### Crystals that contain sulfur: calculated minimum direct gaps

Calculated values of minimum direct gaps are reported here for 9 crystals that contain sulfur. They were obtained with GPAW 26.7.0 at the HSE06@PBE level. The structures employed here were taken from earlier relaxations performed with PBE. Unlike the other columns, the mean atomic mass is obtained from the formula alone and not from the calculations.

\begin{tabular}{lrrr}
\hline
crystal & structure & minimum direct gap (eV) & mean atomic mass (u) \\
\hline
WSBr & F-43m & 1.781 & 98.60 \\
Tl2SnAs2S6 & P-3 & 1.780 & 79.06 \\
ZnCd2S3 & Imm2 & 2.163 & 64.40 \\
ZrHf2SiS8 & Cm & 1.964 & 61.06 \\
GaIn3S6 & R3 & 1.206 & 60.65 \\
MgCdS2 & P3m1 & 2.843 & 50.21 \\
AlInS3 & R-3c & 2.010 & 47.60 \\
KNbS3 & R3m & 2.536 & 45.64 \\
Li4ZrS3O & Cmc2\_1 & 3.867 & 25.68 \\
\hline
\end{tabular}

There is a general tendency for the mean atomic mass to decrease as the minimum direct gap increases. A comparison of WSBr and GaIn3S6 runs against this tendency. WSBr has the larger minimum direct gap of the two (1.781 eV against 1.206 eV), while its mean atomic mass (98.60 u) is higher than that of GaIn3S6 (60.65 u). The values of minimum direct gap span the interval between 1.206 eV, for GaIn3S6, and 3.867 eV, for Li4ZrS3O.

The calculations say nothing about whether all of these crystals can be made. Some of them have so far been described only on paper.